# Bulk modulus, transverse speed of sound and volume per atom of crystals that contain gold

Below are bulk modulus, transverse speed of sound and volume per atom of 17 crystals that contain gold. The values come from EAM calculations run in LAMMPS.

```json
[
  {"crystal": "Ag3Au", "structure": "P4/mmm", "bulk modulus (GPa)": 111, "transverse speed of sound (km/s)": 1.589, "volume per atom (Å³)": 16.92},
  {"crystal": "Au3Pd", "structure": "Cu3Au type", "bulk modulus (GPa)": 174, "transverse speed of sound (km/s)": 1.379, "volume per atom (Å³)": 16.39},
  {"crystal": "CuAu7", "structure": "Fm-3m", "bulk modulus (GPa)": 165, "transverse speed of sound (km/s)": 1.333, "volume per atom (Å³)": 16.38},
  {"crystal": "NiAu7", "structure": "Fm-3m", "bulk modulus (GPa)": 169, "transverse speed of sound (km/s)": 1.351, "volume per atom (Å³)": 16.32},
  {"crystal": "TiAu3Pt5", "structure": "Imm2", "bulk modulus (GPa)": 207, "transverse speed of sound (km/s)": 1.345, "volume per atom (Å³)": 15.89},
  {"crystal": "AgAuPt2", "structure": "Pmm2", "bulk modulus (GPa)": 205, "transverse speed of sound (km/s)": 1.623, "volume per atom (Å³)": 15.74},
  {"crystal": "Au3Pd5", "structure": "I4/mmm", "bulk modulus (GPa)": 179, "transverse speed of sound (km/s)": 1.617, "volume per atom (Å³)": 15.55},
  {"crystal": "FeAu3", "structure": "C2/m", "bulk modulus (GPa)": 176, "transverse speed of sound (km/s)": 1.570, "volume per atom (Å³)": 15.49},
  {"crystal": "AuPd4", "structure": "R-3m", "bulk modulus (GPa)": 185, "transverse speed of sound (km/s)": 1.765, "volume per atom (Å³)": 15.18},
  {"crystal": "Cu2AgAu", "structure": "P4/mmm", "bulk modulus (GPa)": 126, "transverse speed of sound (km/s)": 1.514, "volume per atom (Å³)": 14.59},
  {"crystal": "Cu3Au", "structure": "Cu3Au type", "bulk modulus (GPa)": 105, "transverse speed of sound (km/s)": 1.413, "volume per atom (Å³)": 13.18},
  {"crystal": "Fe2Ni2AuPt3", "structure": "Pmm2", "bulk modulus (GPa)": 196, "transverse speed of sound (km/s)": 1.796, "volume per atom (Å³)": 13.04},
  {"crystal": "Fe3Au", "structure": "Cu3Au type", "bulk modulus (GPa)": 131, "transverse speed of sound (km/s)": 1.868, "volume per atom (Å³)": 12.93},
  {"crystal": "Fe2CoAu", "structure": "Pmmm", "bulk modulus (GPa)": 147, "transverse speed of sound (km/s)": 1.858, "volume per atom (Å³)": 12.80},
  {"crystal": "FeNi2Au", "structure": "Pmma", "bulk modulus (GPa)": 130, "transverse speed of sound (km/s)": 1.724, "volume per atom (Å³)": 12.63},
  {"crystal": "Ni3Au", "structure": "Imm2", "bulk modulus (GPa)": 140, "transverse speed of sound (km/s)": 1.917, "volume per atom (Å³)": 12.54},
  {"crystal": "Cu6AuPt", "structure": "Fm-3m", "bulk modulus (GPa)": 121, "transverse speed of sound (km/s)": 1.687, "volume per atom (Å³)": 12.38}
]
```

Volume per atom ranges from 12.38 Å³ for Cu6AuPt to 16.92 Å³ for Ag3Au. The table shows volume per atom falling as transverse speed of sound rises. Crystals with a higher transverse speed of sound mostly have a smaller volume per atom.

An exception: AgAuPt2 has a higher transverse speed of sound than Cu3Au (1.623 km/s, 1.413 km/s), while its volume per atom of 15.74 Å³ is larger than the 13.18 Å³ of Cu3Au. The 5 crystals that contain iron have a mean volume per atom of 13.38 Å³. The others average 15.09 Å³.